## Zirconium-doped crystals that contain indium compared by distance to the site's neighbours, density of states near the Fermi level and change in volume per atom

Here are 6 zirconium-doped crystals that contain indium with their distance to the site's neighbours, density of states near the Fermi level and change in volume per atom. The values come from r2SCAN calculations run in the unnamed plane-wave code.

| crystal | crystal structure | defect | mean distance to neighbours (Å) | DOS within 0.4 eV of the Fermi level (states/eV per atom) | change in volume (%) |
|---|---|---|---|---|---|
| Ti2In5 | P4/mbm | Zr-doped, cell of 28 atoms | 3.0572 | 0.62 | 1.37 |
| Ti3In | P6_3/mmc | Zr-doped, cell of 24 atoms | 2.9894 | 1.12 | 1.41 |
| ScGaInSb3 | I4mm | Zr-doped, cell of 30 atoms | 2.8643 | 0.35 | 1.57 |
| Hf2InN | P6_3/mmc | Zr-doped, cell of 32 atoms | 2.2908 | 0.34 | 0.28 |
| Ti2InN | P6_3/mmc | Zr-doped, cell of 32 atoms | 2.2195 | 0.51 | 1.52 |
| Sc4InN3 | P6_3/mmc | Zr-doped, cell of 48 atoms | 2.1807 | 0.25 | 0.14 |

Crystals with a higher density of states near the Fermi level mostly have a larger distance to the site's neighbours as well, though not in every case. One exception is Zr-doped Ti3In compared with Zr-doped Ti2In5: the density of states near the Fermi level of Zr-doped Ti3In is higher (1.12 states/eV per atom against 0.62 states/eV per atom), but its distance to the site's neighbours is smaller, at 2.9894 Å against 3.0572 Å. The highest density of states near the Fermi level here belongs to Zr-doped Ti3In, at 1.12 states/eV per atom. The lowest density of states near the Fermi level belongs to Zr-doped Sc4InN3, at 0.25 states/eV per atom. Averaged over the 3 crystals that contain titanium, the density of states near the Fermi level is 0.75 states/eV per atom, compared with 0.31 states/eV per atom for the others.